For 19 crystals that contain aluminium I calculated the formation energy and minimum direct gap with r2SCAN+rVV10, using VASP 6.6.1, and collected the results in the table below. The mean atomic mass isn't a calculated result. It follows directly from the chemical formula.

```json
[
  {"crystal": "AlBBiAs", "structure": "P3m1", "formation energy (eV/atom)": 0.146, "mean atomic mass (u)": 80, "minimum direct gap (eV)": 0.2},
  {"crystal": "Al2B4As3N3", "structure": "Amm2", "formation energy (eV/atom)": -0.150, "mean atomic mass (u)": 30, "minimum direct gap (eV)": 1.3},
  {"crystal": "AlSbP2", "structure": "Cm", "formation energy (eV/atom)": -0.157, "mean atomic mass (u)": 53, "minimum direct gap (eV)": 1.0},
  {"crystal": "AlIn2SbAs2", "structure": "Imm2", "formation energy (eV/atom)": -0.323, "mean atomic mass (u)": 88, "minimum direct gap (eV)": 0.4},
  {"crystal": "AlGaSbAs", "structure": "Pmm2", "formation energy (eV/atom)": -0.326, "mean atomic mass (u)": 73, "minimum direct gap (eV)": 0.7},
  {"crystal": "Al2SbAs", "structure": "R3m", "formation energy (eV/atom)": -0.370, "mean atomic mass (u)": 63, "minimum direct gap (eV)": 0.9},
  {"crystal": "Al2GaAsP2", "structure": "P3m1", "formation energy (eV/atom)": -0.609, "mean atomic mass (u)": 43, "minimum direct gap (eV)": 2.1},
  {"crystal": "AlB2N3", "structure": "P-6m2", "formation energy (eV/atom)": -0.688, "mean atomic mass (u)": 15, "minimum direct gap (eV)": 0.3},
  {"crystal": "Al4AsP3", "structure": "Amm2", "formation energy (eV/atom)": -0.694, "mean atomic mass (u)": 34, "minimum direct gap (eV)": 1.7},
  {"crystal": "LiAlTe2", "structure": "P3m1", "formation energy (eV/atom)": -0.698, "mean atomic mass (u)": 72, "minimum direct gap (eV)": 1.6},
  {"crystal": "Al3PSeS2", "structure": "Cm", "formation energy (eV/atom)": -0.728, "mean atomic mass (u)": 36, "minimum direct gap (eV)": 2.2},
  {"crystal": "AlP", "structure": "zinc blende", "formation energy (eV/atom)": -0.732, "mean atomic mass (u)": 29, "minimum direct gap (eV)": 4.0},
  {"crystal": "AlB3N4", "structure": "Imm2", "formation energy (eV/atom)": -1.024, "mean atomic mass (u)": 14, "minimum direct gap (eV)": 3.3},
  {"crystal": "AlBN2", "structure": "P-62m", "formation energy (eV/atom)": -1.115, "mean atomic mass (u)": 16, "minimum direct gap (eV)": 3.3},
  {"crystal": "Al4GaInN6", "structure": "P3m1", "formation energy (eV/atom)": -1.241, "mean atomic mass (u)": 31, "minimum direct gap (eV)": 1.8},
  {"crystal": "Na2AlGaS4", "structure": "I-4", "formation energy (eV/atom)": -1.322, "mean atomic mass (u)": 34, "minimum direct gap (eV)": 3.8},
  {"crystal": "YAl4GaN6", "structure": "P3m1", "formation energy (eV/atom)": -1.439, "mean atomic mass (u)": 29, "minimum direct gap (eV)": 3.0},
  {"crystal": "AlCuO2", "structure": "R-3m", "formation energy (eV/atom)": -2.378, "mean atomic mass (u)": 31, "minimum direct gap (eV)": 2.9},
  {"crystal": "CaLaAlO4", "structure": "I4mm", "formation energy (eV/atom)": -3.598, "mean atomic mass (u)": 39, "minimum direct gap (eV)": 3.9}
]
```

In this set, AlP has the largest minimum direct gap, 4.0 eV, and AlBBiAs the smallest, 0.2 eV. On the whole, formation energy and minimum direct gap move in opposite directions here. Where the formation energy is higher, the minimum direct gap is usually smaller. AlP and AlCuO2 go against the trend. The formation energy is higher for AlP (-0.732 eV/atom versus -2.378 eV/atom), but the minimum direct gap of AlP (4.0 eV) is larger than that of AlCuO2 (2.9 eV). The 4 crystals that contain antimony have a mean minimum direct gap of 0.8 eV, and the rest have a mean of 2.4 eV.